# Calculated band gap, surface energy, mean nearest-neighbour distance and electron affinity for films that contain sulfur

Below are 10 films that contain sulfur. For each, band gap, surface energy, mean nearest-neighbour distance and electron affinity were computed with PBE in VASP.

```
crystal           crystal structure    film  band gap (eV)  surface energy (J/m²)  mean nearest-neighbour distance (Å)  electron affinity (eV)
AgPS3(110)                     C2/m  11.3 Å            1.5                    0.0                                2.138                   4.238
AlInS3(10-10)                   R-3   3.7 Å            1.9                    0.1                                2.348                   4.412
ZnHg2SeS2(11-20)               P3m1   8.3 Å            1.0                    0.1                                2.451                   4.660
SnPbTeS(100)                   Pmmn   4.4 Å            0.6                    0.1                                2.746                   3.454
PbS(110)                  rock salt  12.7 Å            1.2                    0.3                                2.778                   3.391
BaS(001)                  rock salt  16.1 Å            2.1                    0.3                                3.157                   2.108
CuInS2(110)                   I-42d   5.9 Å            0.9                    0.4                                2.305                   4.286
Al2SeS(100)                  Pmn2_1   3.7 Å            2.2                    0.4                                2.286                   3.406
Mg5Se2S3(11-20)                 R3m   8.2 Å            3.0                    0.5                                2.433                   3.288
KLuS2(11-20)                   R-3m   8.0 Å            2.6                    0.6                                2.733                   2.092
```

At the top for electron affinity stands ZnHg2SeS2(11-20), with 4.660 eV. At the bottom stands KLuS2(11-20), with 2.092 eV. Electron affinity and surface energy run in opposite directions, as a rule. A larger electron affinity mostly comes with a lower surface energy. One exception is AlInS3(10-10). Its electron affinity is larger than that of AgPS3(110), 4.412 eV against 4.238 eV. Yet its surface energy is higher, 0.1 J/m² against 0.0 J/m². CuInS2(110) and SnPbTeS(100) likewise go against the tendency. With 4.286 eV, CuInS2(110) has the larger electron affinity of the two. SnPbTeS(100) has 3.454 eV. Yet the surface energy of CuInS2(110), 0.4 J/m², is higher than that of SnPbTeS(100), 0.1 J/m².